Crystals that contain potassium: density, mean nearest-neighbour distance and formation energy

This table covers 8 crystals that contain potassium. Their density, mean nearest-neighbour distance and formation energy were calculated with PET-OMAD-S using UPET.

| crystal | structure | density (g/cm³) | mean nearest-neighbour distance (Å) | formation energy (eV/atom) |
|---|---|---|---|---|
| K7LiS4 | P-43m | 1.8 | 3.061 | -1.0508 |
| CsKICl | P4/mmm | 3.1 | 3.413 | -1.7301 |
| Cs3KNa4Se4 | P-43m | 3.2 | 3.258 | -0.9368 |
| K5AuAsP | P6_3mc | 3.2 | 2.934 | -0.3989 |
| K2Se3 | Pnma | 3.6 | 2.756 | -0.8060 |
| K2Be2BiAs | P-6m2 | 4.1 | 2.725 | -0.1824 |
| KMgBi | P4/nmm | 4.6 | 3.204 | -0.5035 |
| KZn4As3 | P4/mmm | 5.2 | 2.633 | -0.2624 |

Crystals with a larger mean nearest-neighbour distance tend to have a lower formation energy. Cs3KNa4Se4 runs against this tendency: its mean nearest-neighbour distance of 3.258 Å is larger than that of K7LiS4 (3.061 Å), yet its formation energy, -0.9368 eV/atom, is higher than the -1.0508 eV/atom of K7LiS4. Of the crystals listed, CsKICl has the largest mean nearest-neighbour distance, 3.413 Å, and KZn4As3 the smallest, 2.633 Å. Similar mean nearest-neighbour distance does not imply similar formation energy: K2Se3 (2.756 Å, -0.8060 eV/atom) and K2Be2BiAs (2.725 Å, -0.1824 eV/atom) show this.